For 6 crystals of space group I-42m that contain antimony, I calculated the lattice parameter a and band gap with LDA in GPAW 26.7.0, and the results are in the table below. Keep in mind that the mean atomic mass comes from the formula, not from the calculations.

```
crystal	a (Å)	mean atomic mass (u)	band gap (eV)
Al4GeSb2Se	5.90	62.9	0.7
Ga4GeSb2Se	5.88	84.3	0.0
AlGaIn2Sb4	6.25	101.7	0.2
AlIn3Sb4	6.35	107.3	0.2
In4SbP3	5.97	84.2	0.2
In4GeSb2Se	6.26	106.8	0.0
```

There is a tendency for a larger lattice parameter a to come with a higher mean atomic mass. Compare Al4GeSb2Se with Ga4GeSb2Se. The lattice parameter a of Al4GeSb2Se is larger (5.90 Å against 5.88 Å), and still its mean atomic mass of 62.9 u is lower than that of Ga4GeSb2Se, which is 84.3 u. AlIn3Sb4 has the largest lattice parameter a in the table, at 6.35 Å, and Ga4GeSb2Se the smallest, at 5.88 Å. Band gaps calculated with LDA are usually smaller than measured ones.